**Fermi velocity and density of states near the Fermi level across crystals that contain nitrogen**

For this table we took 8 crystals that contain nitrogen and ran AM05 calculations in VASP to get their Fermi velocity and density of states near the Fermi level. The geometries came from an earlier relaxation with PBEsol. Mean atomic mass was taken straight from the formula rather than from the calculations.

```json
[
  {"crystal": "FeN (zinc blende)", "mean Fermi velocity (×10⁵ m/s)": 3.725, "mean atomic mass (u)": 34.9, "DOS within 0.2 eV of the Fermi level (states/eV per atom)": 0.64},
  {"crystal": "CrMoN2 (Cm)", "mean Fermi velocity (×10⁵ m/s)": 3.926, "mean atomic mass (u)": 44.0, "DOS within 0.2 eV of the Fermi level (states/eV per atom)": 0.53},
  {"crystal": "CdN2 (P6/mmm)", "mean Fermi velocity (×10⁵ m/s)": 3.758, "mean atomic mass (u)": 46.8, "DOS within 0.2 eV of the Fermi level (states/eV per atom)": 0.25},
  {"crystal": "Co2BrN (P3m1)", "mean Fermi velocity (×10⁵ m/s)": 1.656, "mean atomic mass (u)": 52.9, "DOS within 0.2 eV of the Fermi level (states/eV per atom)": 1.07},
  {"crystal": "TaCrN2 (Cm)", "mean Fermi velocity (×10⁵ m/s)": 3.120, "mean atomic mass (u)": 65.2, "DOS within 0.2 eV of the Fermi level (states/eV per atom)": 0.65},
  {"crystal": "CrWN2 (Cm)", "mean Fermi velocity (×10⁵ m/s)": 3.753, "mean atomic mass (u)": 66.0, "DOS within 0.2 eV of the Fermi level (states/eV per atom)": 0.55},
  {"crystal": "ZrWN2 (R-3m)", "mean Fermi velocity (×10⁵ m/s)": 6.339, "mean atomic mass (u)": 75.8, "DOS within 0.2 eV of the Fermi level (states/eV per atom)": 0.45},
  {"crystal": "RuWN2 (R-3m)", "mean Fermi velocity (×10⁵ m/s)": 5.503, "mean atomic mass (u)": 78.2, "DOS within 0.2 eV of the Fermi level (states/eV per atom)": 0.59}
]
```

Looking down the density of states near the Fermi level column, Co2BrN came out on top with 1.07 states/eV per atom, while CdN2 was at the other end with 0.25 states/eV per atom. On the whole, density of states near the Fermi level and Fermi velocity pulled in opposite directions here. Where the density of states near the Fermi level was higher, the Fermi velocity was mostly lower. An exception we marked was RuWN2. Its density of states near the Fermi level of 0.59 states/eV per atom was higher than the 0.25 states/eV per atom of CdN2, but its Fermi velocity of 5.503 ×10⁵ m/s came out higher than the 3.758 ×10⁵ m/s of CdN2.